Sulfur-doped crystals and their maximum atomic spin moment, gap between filled and empty levels, distance to the site's neighbours and substitution energy

We have now calculated the maximum atomic spin moment, gap between filled and empty levels, distance to the site's neighbours and substitution energy for 8 sulfur-doped crystals, using r2SCAN in the unnamed plane-wave code, and the results are collected in the table.

```
crystal     crystal structure                            defect  max. spin moment of an atom (μB)  gap between filled and empty levels (eV)  mean distance to neighbours (Å)  substitution energy (eV)
SrN6                     Fddd         S-doped, cell of 42 atoms                             0.189                                      1.52                             1.74                      1.14
MgVO3                    Cmcm         S-doped, cell of 40 atoms                             0.950                                      1.27                             2.05                      3.45
BN                          –  S-doped, sheet, cell of 32 atoms                             0.048                                      0.92                             1.90                      4.94
CaV2O5                   Pmmn         S-doped, cell of 32 atoms                             0.943                                      0.65                             2.07                      3.20
Cu2GeO4              I4_1/amd         S-doped, cell of 28 atoms                             0.680                                      0.49                             2.18                      2.71
Ge3N4                    P31c         S-doped, cell of 28 atoms                             0.136                                      0.45                             2.34                      2.72
CaNi4O8                  R-3m         S-doped, cell of 26 atoms                             1.689                                      0.10                             2.19                      1.17
AlIn5Sb2P4               P3m1         S-doped, cell of 36 atoms                             0.195                                      0.00                             2.62                     -0.69
```

Where the gap between filled and empty levels is larger, the distance to the site's neighbours is usually smaller. A case that breaks the pattern is S-doped MgVO3 next to S-doped BN. Its gap between filled and empty levels is larger, 1.27 eV compared with 0.92 eV, and still its distance to the site's neighbours is larger, 2.05 Å compared with 1.90 Å.

All defects here are neutral. Their energies refer to atoms exchanged with the pure elements.